In the following table, 9 crystals that contain selenium are compared by their band gaps, as calculated with optB86b-vdW+U in VASP. The geometries come from an earlier relaxation with r2SCAN. No calculation is involved in the mean atomic mass, which is obtained from the formula of each crystal.

| crystal | structure | band gap (eV) | mean atomic mass (u) |
|---|---|---|---|
| Zn6SeS5 | P31m | 2.4 | 52.6 |
| Zn2SeS | Cm | 2.1 | 60.4 |
| Zn6Se5S | P31m | 1.8 | 68.3 |
| ZnSe | wurtzite | 1.6 | 72.2 |
| ZnCu2GeTe2Se2 | P1 | 0.3 | 84.8 |
| ZnCd5Se6 | P3m1 | 0.5 | 91.8 |
| Mg2PbTe2Se | Cm | 1.2 | 98.3 |
| Zn2PbTe2Se | Cm | 0.5 | 112.0 |
| Cd2PbTe2Se | Cm | 0.8 | 127.7 |

As a rule, though with some exceptions, the mean atomic mass is lower for crystals whose band gap is larger. The tendency does not hold for Cd2PbTe2Se and ZnCu2GeTe2Se2: Cd2PbTe2Se has the larger band gap of the two, 0.8 eV against 0.3 eV, but its mean atomic mass, 127.7 u, is higher than that of ZnCu2GeTe2Se2, 84.8 u. Among these crystals, Zn6SeS5 shows the largest band gap (2.4 eV), while ZnCu2GeTe2Se2 shows the smallest (0.3 eV). Taken as a group, the 3 crystals that contain sulfur average 2.1 eV in band gap. The others average 0.8 eV.

Such calculations leave open whether all the crystals listed can be made, and some exist only as theoretical structures.